This table gives the density of states near the Fermi level and net spin moment per atom for 7 films with (111) faces. The values come from calculations with PW91, done in FLEUR MaX-R8.1. All structures had first been relaxed with PBEsol.

\begin{tabular}{lrrrr}
\hline
crystal & crystal structure & film & DOS within 0.2 eV of the Fermi level (states/eV per atom) & net moment per atom (μB) \\
\hline
CoAu(111) & – & 8 Å, Au at the surface & 0.412 & 0.831 \\
FeCo(111) & – & 8 Å, Fe at the surface & 1.241 & 2.015 \\
CoCu3(111) & Cu3Au type & 4.1 Å & 1.113 & 0.435 \\
Ni2Cu3(111) & – & 10 Å, Ni at the surface & 0.967 & 0.102 \\
Ni2Rh3(111) & – & 11 Å, Ni at the surface & 1.787 & 0.299 \\
Co(111) & – & 8 Å, Co at the surface & 0.758 & 1.656 \\
FeNi3(111) & Cu3Au type & 4.0 Å & 1.076 & 1.171 \\
\hline
\end{tabular}

Knowing the net spin moment per atom of a crystal here says little about its density of states near the Fermi level. At the top of the range in density of states near the Fermi level stands Ni2Rh3(111), with 1.787 states/eV per atom. At the bottom stands CoAu(111), with 0.412 states/eV per atom. The 3 crystals that contain nickel have a mean density of states near the Fermi level of 1.277 states/eV per atom. For the others, the mean is 0.881 states/eV per atom.